Crystals of four elements: calculated volume per atom, density and formation energy

This table covers 10 crystals of four elements. The columns give volume per atom, density and formation energy, calculated with LDA using VASP 6.6.1.

| crystal | structure | volume per atom (Å³) | density (g/cm³) | formation energy (eV/atom) |
|---|---|---|---|---|
| Al2InBP4 | Pm | 18.7 | 3.373 | −0.29 |
| AlGa4In3Sb8 | R3m | 30.1 | 5.593 | −0.08 |
| ZnCd2Te2Se | Imm2 | 29.0 | 5.954 | −0.41 |
| Ga2In2Te3Se | Fmm2 | 26.7 | 6.454 | −0.29 |
| RbHg2AsSe | I-4m2 | 32.3 | 6.583 | −0.29 |
| TiSn2BiO6 | Fm-3m | 13.6 | 7.232 | −1.77 |
| CaRu2PbO6 | I-42m | 11.4 | 7.941 | −1.76 |
| Al4Ni2AgIr | P4/mmm | 12.9 | 8.428 | −0.56 |
| Ba2HfPbO6 | P4/mmm | 14.6 | 8.588 | −2.93 |
| TaWMo3P5 | P3m1 | 14.3 | 9.405 | −0.76 |

Of all entries, TaWMo3P5 has the highest density (9.405 g/cm³). Al2InBP4 has the lowest (3.373 g/cm³). Sorting by the formation energy roughly sorts the crystals by the density in reverse.

The tendency does not hold for RbHg2AsSe and ZnCd2Te2Se. RbHg2AsSe has a higher formation energy (−0.29 eV/atom vs. −0.41 eV/atom). Its density is nonetheless higher (6.583 g/cm³ vs. 5.954 g/cm³). Al4Ni2AgIr likewise runs against the tendency when compared with TiSn2BiO6. The formation energy of Al4Ni2AgIr is −0.56 eV/atom, which is higher than the −1.77 eV/atom of TiSn2BiO6. Its density, however, is 8.428 g/cm³ and thus higher than 7.232 g/cm³. Averaged over the 3 crystals that contain indium, the density is 5.140 g/cm³. The remaining crystals give 7.733 g/cm³.